Table of Debye temperature, Poisson's ratio and formation energy for crystals of space group P2_1 that contain selenium

I ran PET-OMat-S calculations in UPET 0.3.1 for 8 crystals of space group P2_1 that contain selenium, and the table gives their Debye temperature, Poisson's ratio and formation energy.

```
crystal,elastic Debye temperature (K),Poisson's ratio,formation energy (eV/atom)
AlInAg2Se4,178,0.355,-0.45
Ru2TeSe3,387,0.245,-0.36
RbBiP2Se6,115,0.316,-0.41
Co2SbAsSe2,396,0.243,-0.31
AgBiP2Se6,125,0.294,-0.16
LiAgSe,149,0.395,-0.63
CsBiP2Se6,98,0.330,-0.42
NaBiP2Se6,150,0.276,-0.35
```

The formation energy is highest for AgBiP2Se6 (-0.16 eV/atom) and lowest for LiAgSe (-0.63 eV/atom). Where the formation energy is higher, the Poisson's ratio is mostly lower. An exception to this is AgBiP2Se6. Its formation energy (-0.16 eV/atom) is higher than that of Ru2TeSe3 (-0.36 eV/atom), yet its Poisson's ratio (0.294) is higher than the 0.245 of Ru2TeSe3.